## Calculated values of density and lattice parameter a: crystals of space group F-43m that contain oxygen

The table lists the density and lattice parameter a of 20 crystals of space group F-43m that contain oxygen, calculated with PET-OMat-S in UPET. The mean atomic mass given for each crystal follows from its formula alone.

| crystal | density (g/cm³) | a (Å) | mean atomic mass (u) |
|---|---|---|---|
| Be4TeO7 | 4.1 | 7.66 | 23 |
| KEuHfCrO6 | 6.8 | 7.97 | 52 |
| LaMgTlMoO6 | 7.2 | 8.02 | 56 |
| SrCaZrVO6 | 4.7 | 8.03 | 37 |
| SrCaHfTiO6 | 5.8 | 8.03 | 45 |
| SrCaZrTiO6 | 4.6 | 8.07 | 36 |
| KEuHfMoO6 | 6.9 | 8.13 | 56 |
| BaSrHfTiO6 | 6.7 | 8.16 | 55 |
| KEuHfWO6 | 7.9 | 8.17 | 65 |
| Mg4SiGeO8 | 3.9 | 8.25 | 23 |
| SrEuZrHfO6 | 7.0 | 8.31 | 61 |
| TiNi4GeO8 | 5.5 | 8.37 | 35 |
| BaSrZrHfO6 | 6.7 | 8.38 | 59 |
| BaNaHfBiO6 | 7.2 | 8.39 | 64 |
| BaNaSnBiO6 | 6.5 | 8.40 | 58 |
| BaNaZrBiO6 | 6.2 | 8.43 | 56 |
| Fe3O4 | 4.9 | 8.57 | 33 |
| NaSrLaWO6 | 5.6 | 8.59 | 53 |
| CdFe5O8 | 5.2 | 8.73 | 37 |
| MgSc4ZnO8 | 3.8 | 8.82 | 28 |

No clear trend links the lattice parameter a to the density among these crystals.

Whether each of these crystals can actually be made is not settled by such calculations. Some are known only on paper.